The table lists the work function and density of states near the Fermi level of 14 films with (100) faces that contain tin, as calculated with r2SCAN in the unnamed plane-wave code. The crystal structures had previously been relaxed with PBEsol.

<table>
<tr><th>crystal</th><th>crystal structure</th><th>film</th><th>work function (eV)</th><th>DOS within 0.2 eV of the Fermi level (states/eV per atom)</th></tr>
<tr><td>SnSb(100)</td><td>I-4m2</td><td>5.9 Å</td><td>3.907</td><td>0.452</td></tr>
<tr><td>ZrTiSn2(100)</td><td>Pmn2_1</td><td>6.3 Å</td><td>3.991</td><td>0.572</td></tr>
<tr><td>CoAgSn2(100)</td><td>Pmn2_1</td><td>3.9 Å</td><td>4.030</td><td>0.695</td></tr>
<tr><td>CuAuSn8(100)</td><td>C222</td><td>12.9 Å</td><td>4.334</td><td>0.432</td></tr>
<tr><td>ScVSn2(100)</td><td>Pmn2_1</td><td>4.2 Å</td><td>4.371</td><td>0.714</td></tr>
<tr><td>PdPtSn8(100)</td><td>C222</td><td>9.6 Å</td><td>4.412</td><td>0.396</td></tr>
<tr><td>NiAg2Sn(100)</td><td>P4/nmm</td><td>6.2 Å</td><td>4.455</td><td>0.496</td></tr>
<tr><td>WGeSn(100)</td><td>C2/m</td><td>4.3 Å</td><td>4.523</td><td>1.125</td></tr>
<tr><td>Cu2AgSn(100)</td><td>Pmn2_1</td><td>8.9 Å</td><td>4.550</td><td>0.283</td></tr>
<tr><td>PtSnTe4(100)</td><td>C2/m</td><td>16.4 Å</td><td>4.625</td><td>0.348</td></tr>
<tr><td>Ni3Sn2(100)</td><td>Pnma</td><td>10.6 Å</td><td>4.639</td><td>0.631</td></tr>
<tr><td>CuAu5Sn6(100)</td><td>C2/m</td><td>13.2 Å</td><td>4.683</td><td>0.399</td></tr>
<tr><td>Ni3Sn(100)</td><td>Pmmn</td><td>4.2 Å</td><td>4.711</td><td>1.417</td></tr>
<tr><td>Si2Ge4Sn3C(100)</td><td>Imm2</td><td>6.0 Å</td><td>4.714</td><td>0.237</td></tr>
</table>

The density of states near the Fermi level and the work function vary largely independently of each other in the table. With 4.714 eV, the work function of Si2Ge4Sn3C(100) is the largest in the table. That of SnSb(100), 3.907 eV, is the smallest.